Results for films with (11-20) faces: electron affinity, minimum direct gap, surface energy and mean nearest-neighbour distance

Calculations with r2SCAN in VASP yield the electron affinity, minimum direct gap, surface energy and mean nearest-neighbour distance of 12 films with (11-20) faces, which the table collects.

```
crystal          crystal structure   film  electron affinity (eV)  minimum direct gap (eV)  surface energy (J/m²)  mean nearest-neighbour distance (Å)
CdTe(11-20)               wurtzite  6.9 Å                    3.49                     2.23                   0.25                               2.7870
Al2GaAs3(11-20)               P3m1  8.0 Å                    4.07                     1.74                   0.80                               2.4313
ZnSiO3(11-20)                  R3m  7.8 Å                    3.90                     3.52                  −0.01                               1.7402
SrCuSb(11-20)             P6_3/mmc  6.7 Å                    3.30                     0.62                   0.88                               2.7533
Cd4HgS5(11-20)                 R3m  4.1 Å                    3.87                     2.21                   0.35                               2.4647
Na2PtC2(11-20)               P-3m1  4.5 Å                    1.85                     0.95                   0.47                               1.8740
SrAgAs(11-20)             P6_3/mmc  4.4 Å                    3.01                     0.82                   0.83                               2.7582
HfSiC2(11-20)                  R3m  8.3 Å                    2.89                     1.09                   1.64                               1.9272
ZnCdTeSe(11-20)                R3m  8.6 Å                    3.82                     1.92                   0.33                               2.5140
HgCdTe2(11-20)                P3m1  4.6 Å                    3.38                     2.22                   0.16                               2.7534
Sn3Te2Se(11-20)              P-3m1  4.4 Å                    3.66                     1.38                   0.16                               2.8504
LuF3(11-20)                  P-3m1  3.9 Å                    1.84                     7.34                   0.34                               2.1429
```

Crystals with a larger minimum direct gap tend to have a lower surface energy, though not without exception. LuF3(11-20) and Sn3Te2Se(11-20) go against this tendency: LuF3(11-20) has the larger minimum direct gap of the two (7.34 eV against 1.38 eV), yet its surface energy, 0.34 J/m², is higher than that of Sn3Te2Se(11-20), 0.16 J/m².